Point defects in crystals that contain phosphorus: outward shift of the neighbours and maximum shift of a host atom

Here are calculated outward shift of the neighbours and maximum shift of a host atom for 20 point defects in crystals that contain phosphorus. The calculations were done with PBEsol in VASP.

```
crystal     crystal structure                                                                 defect  mean outward shift of neighbours (Å)  max. shift of a host atom (Å)
AlGa3As2P2               P3m1                      P-on-Ga antisite (next to 4 As), cell of 32 atoms                                 0.033                           0.05
Al2GaSbP2                P3m1                                    Sb-on-Ga antisite, cell of 24 atoms                                 0.212                           0.27
Al6As5P                    Cm                      Al-on-As antisite (site 2 of 3), cell of 36 atoms                                 0.096                           0.15
Al4Sb2AsP                  Cm                                     Sb-on-P antisite, cell of 32 atoms                                 0.218                           0.24
In3SbAsP                 P3m1                                           As vacancy, cell of 23 atoms                                -0.381                           1.32
Ga2PN                    P3m1                             Ga vacancy (next to 4 N), cell of 31 atoms                                 0.219                           0.25
Ga2InP3                 I-4m2                                     P-on-Ga antisite, cell of 30 atoms                                 0.033                           0.12
AlInP2                  P-4m2                                    In-on-Al antisite, cell of 32 atoms                                 0.133                           0.14
SrSnP                  P4/nmm                                           Sr vacancy, cell of 23 atoms                                -0.001                           0.04
In3P2N                   P3m1  N vacancy, +0.8% biaxial strain in the (0001) plane, cell of 23 atoms                                 0.028                           0.53
Ta2AsP                   Imm2                                     P-on-As antisite, cell of 36 atoms                                -0.045                           0.05
Al3GaP4                    Cm                             Al vacancy (site 1 of 3), cell of 31 atoms                                -0.041                           0.12
BPO4                      I-4                                            O vacancy, cell of 29 atoms                                -0.260                           0.53
In5As4P                   R3m                       P-on-In antisite (site 3 of 5), cell of 30 atoms                                -0.118                           0.13
AlGa3P2N2                P3m1                             N vacancy (next to 4 Ga), cell of 31 atoms                                -0.104                           0.62
Ga4In2As5P               Pmm2                             As vacancy (site 1 of 3), cell of 23 atoms                                -0.191                           0.95
Al8As5P3                   Pm                      Al-on-As antisite (site 3 of 5), cell of 32 atoms                                 0.100                           0.13
AlGa2P3                 I-4m2                                           Al vacancy, cell of 29 atoms                                -0.202                           0.21
Al2SbP                    R3m                                    Al-on-Sb antisite, cell of 28 atoms                                -0.108                           0.23
AlGa3P4                 P-43m                                     Al-on-P antisite, cell of 32 atoms                                 0.113                           0.16
```

I looked for a link between maximum shift of a host atom and outward shift of the neighbours here and did not find a clear one.